Point defects in crystals that contain fluorine: gap between filled and empty levels and maximum atomic spin moment

The table below lists the gap between filled and empty levels and maximum atomic spin moment of 8 point defects in crystals that contain fluorine, all calculated with LDA in CP2K. These calculations start from structures relaxed with r2SCAN, not with the method used for the properties themselves.

```
crystal   crystal structure                                     defect  gap between filled and empty levels (eV)  max. spin moment of an atom (μB)
AgHF2                  R-3m               Ag vacancy, cell of 31 atoms                                     0.000                              0.20
NaBiF4                 R-3m                 Zn-doped, cell of 24 atoms                                     0.000                              0.07
PbF2                   Pnma  F vacancy (3-fold site), cell of 23 atoms                                     0.039                              0.52
NaIO2F2                Cmcm                 Hg-doped, cell of 24 atoms                                     0.051                              0.67
CrF3                   R-3c                F vacancy, cell of 31 atoms                                     0.066                              3.44
AlF3                   R-3c                F vacancy, cell of 31 atoms                                     0.881                              0.54
K2NaAlF6              Fm-3m               Al vacancy, cell of 39 atoms                                     0.951                              0.49
CaCrF4               I4/mcm                  H-doped, cell of 24 atoms                                     1.258                              4.05
```

Crystals with a larger maximum atomic spin moment tend to have a larger gap between filled and empty levels as well, although the trend is not without exceptions. Hg-doped NaIO2F2 and the Al vacancy in K2NaAlF6 show that the rule can fail. The maximum atomic spin moment is larger for Hg-doped NaIO2F2 (0.67 μB) than for the Al vacancy in K2NaAlF6 (0.49 μB), whereas the gap between filled and empty levels is smaller for Hg-doped NaIO2F2 (0.051 eV) than for the Al vacancy in K2NaAlF6 (0.951 eV).